Values of lattice parameter c, formation energy and minimum direct gap for crystals of space group P4bm

For 6 crystals of space group P4bm, the table gives the lattice parameter c, formation energy and minimum direct gap, all calculated in CP2K 2026.2 at the PBE level.

\begin{tabular}{lrrr}
\hline
crystal & c (Å) & formation energy (eV/atom) & minimum direct gap (eV) \\
\hline
Y3Ge6N11 & 5.18 & -0.490 & 2.8 \\
Y3Si6N11 & 4.89 & -1.363 & 3.1 \\
Sr2Si2GeO8 & 5.21 & -2.591 & 3.4 \\
Sr2TiSi2O8 & 5.12 & -2.989 & 4.0 \\
Sr2HfSi2O8 & 5.08 & -3.061 & 4.0 \\
Sr2ZrSi2O8 & 5.10 & -3.012 & 4.1 \\
\hline
\end{tabular}

There is a general tendency here: the minimum direct gap is mostly smaller where the formation energy is higher. Sr2ZrSi2O8 doesn't follow this tendency: its formation energy is higher than that of Sr2HfSi2O8 (-3.012 eV/atom against -3.061 eV/atom), yet its minimum direct gap is larger (4.1 eV against 4.0 eV). Here the formation energy falls steadily as one element moves down its group: Sr2TiSi2O8 -2.989 eV/atom, Sr2ZrSi2O8 -3.012 eV/atom, Sr2HfSi2O8 -3.061 eV/atom.